### Change in volume per atom, substitution energy and distance to the site's neighbours of selenium-doped crystals

Calculations with MACE-MPA-0 in MACE 0.3.16 give the change in volume per atom, substitution energy and distance to the site's neighbours of the 6 selenium-doped crystals listed here.

```
crystal	crystal structure	defect	change in volume (%)	substitution energy (eV)	mean distance to neighbours (Å)
Li2GaPTe	P4/mmm	Se-doped, cell of 25 atoms	1.8	-1.15	2.6688
Ga3In4AsP6	Cm	Se-doped, cell of 28 atoms	1.0	-0.24	2.7015
Ga3As2P	P3m1	Se-doped, +0.5% biaxial strain in the (0001) plane, cell of 24 atoms	0.6	-0.07	2.5920
Hf4C3N	Pm-3m	Se-doped, cell of 32 atoms	3.1	1.92	2.4964
ScAlN2	R-3m	Se-doped, cell of 28 atoms	5.8	3.54	2.4249
MgAl2O4	Cmcm	Se-doped, cell of 70 atoms	3.3	7.87	2.2940
```

As a rule, a larger distance to the site's neighbours goes with a smaller change in volume per atom, though the pattern is not strict. Se-doped Li2GaPTe and Se-doped Ga3As2P go against this tendency. The distance to the site's neighbours of Se-doped Li2GaPTe is larger (2.6688 Å against 2.5920 Å), while its change in volume per atom is larger: 1.8 % against 0.6 %. Among these crystals, the change in volume per atom is largest for Se-doped ScAlN2 and smallest for Se-doped Ga3As2P, at 5.8 % and 0.6 % respectively.

The energies assume neutral defects and take the pure elements as the source and sink of the exchanged atoms.